Using VASP with LDA, I calculated the volume per atom and density of 11 elemental crystals, and these are the values.

<table>
<tr><th>crystal</th><th>structure</th><th>volume per atom (Å³)</th><th>density (g/cm³)</th></tr>
<tr><td>Os</td><td>fcc</td><td>13.78</td><td>22.9</td></tr>
<tr><td>Pt</td><td>P6/mmm</td><td>15.15</td><td>21.4</td></tr>
<tr><td>Pt</td><td>I4_1/amd</td><td>16.19</td><td>20.0</td></tr>
<tr><td>Au</td><td>hcp</td><td>16.62</td><td>19.7</td></tr>
<tr><td>W</td><td>P6/mmm</td><td>15.86</td><td>19.2</td></tr>
<tr><td>Pd</td><td>P6/mmm</td><td>14.48</td><td>12.2</td></tr>
<tr><td>Tc</td><td>diamond</td><td>20.11</td><td>8.0</td></tr>
<tr><td>Sn</td><td>hcp</td><td>25.57</td><td>7.7</td></tr>
<tr><td>I</td><td>Cmce</td><td>37.01</td><td>5.7</td></tr>
<tr><td>Mg</td><td>Fm-3m</td><td>26.26</td><td>1.5</td></tr>
<tr><td>K</td><td>P6_3/mmc</td><td>64.64</td><td>1.0</td></tr>
</table>

Of all entries, K shows the largest volume per atom, at 64.64 Å³, while the smallest volume per atom belongs to Os, at 13.78 Å³. As a tendency, the crystals whose density is higher have a smaller volume per atom.

Compared with Pd, Pt (I4_1/amd) has a higher density (20.0 g/cm³ against 12.2 g/cm³) and still a volume per atom that is larger (16.19 Å³ against 14.48 Å³). I find Pt (I4_1/amd) denser than Pd, although its volume per atom is larger. The explanation is the mean atomic mass, which is 195.08 u for Pt (I4_1/amd) and 106.42 u for Pd.

The densities here come from LDA, which usually gives slightly too small volumes and therefore slightly too high densities.